# Maximum gap near the Fermi level and change in volume per atom across point defects in crystals that contain indium, computed values

Each of the 12 point defects in crystals that contain indium in the table was calculated with r2SCAN+D3(BJ) in VASP, and the columns give the maximum gap near the Fermi level and change in volume per atom that came out.

```
crystal      crystal structure                      defect  max. gap near the Fermi level (eV)  change in volume (%)
Ga4In2Se3S3                 Cm                    8.33% Si                                1.17                 -0.21
GaIn3Te4                  P3m1                    16.7% Cd                                0.25                 -1.34
In8Se7S                     Pm                    12.5% Cd                                0.52                 -0.26
InSbTe2Se                  R3m   I-doped, cell of 35 atoms                                0.53                  0.76
InSe                  P6_3/mmc  Lu-doped, cell of 32 atoms                                0.82                  0.38
Ga3InSe3S                 P3m1  Al-doped, cell of 32 atoms                                1.17                 -0.06
GaIn3TeSe3                P3m1   I-doped, cell of 32 atoms                                0.51                  1.89
In2TeSe                    R3m  As-doped, cell of 28 atoms                                0.31                 -1.38
Ga3InS4                   P3m1   P-doped, cell of 32 atoms                                1.11                 -0.42
In2SeS                      Pm  As-doped, cell of 32 atoms                                0.69                  0.07
GaInS2                   P-3m1                      25% As                                0.33                  2.67
AlIn5Sb6                    Cm                      20% Cd                                0.36                 -0.76
```

The change in volume per atom spans the range from -1.38 % for As-doped In2TeSe to 2.67 % for GaInS2 with 25% As. Knowing the maximum gap near the Fermi level of a crystal in this table tells you little about its change in volume per atom. With nearly equal maximum gap near the Fermi level (0.52 eV and 0.51 eV), In8Se7S with 12.5% Cd and I-doped GaIn3TeSe3 still end up with quite different values of the change in volume per atom, -0.26 % and 1.89 %.